## Crystals of four elements: density and formation energy

This exercise uses 14 crystals of four elements. Their density and formation energy come from calculations with PBEsol+D3(BJ) in GPAW 26.7.0.

\begin{tabular}{lrr}
\hline
crystal & density (g/cm³) & formation energy (eV/atom) \\
\hline
B3SbAsP (P3m1) & 5.171 & 0.06 \\
AlIn2Sb2P (P3m1) & 5.170 & -0.06 \\
In3SbAsP (P3m1) & 5.620 & -0.06 \\
Al3SbAsP (P3m1) & 3.656 & -0.25 \\
AlInAsP (R3m) & 4.397 & -0.28 \\
Al4GaInAs6 (C222) & 4.447 & -0.30 \\
Cd3HgTeSe3 (P3m1) & 6.529 & -0.35 \\
Ga4Te2SeS (P3m1) & 5.349 & -0.40 \\
BeCd3TeSe3 (P3m1) & 5.753 & -0.43 \\
KBa2BrO6 (Fm-3m) & 5.583 & -1.55 \\
AlInCu2O4 (P2/m) & 5.983 & -1.55 \\
SrCaAsCl (Pmmm) & 3.757 & -1.70 \\
CsBa2PCl2 (P-6m2) & 4.103 & -1.80 \\
RbNaBeF4 (P6\_3) & 2.899 & -3.01 \\
\hline
\end{tabular}

In this table, knowing the formation energy does not tell us much about the density. Cd3HgTeSe3 has the highest density in the table, 6.529 g/cm³. The lowest density belongs to RbNaBeF4, with 2.899 g/cm³.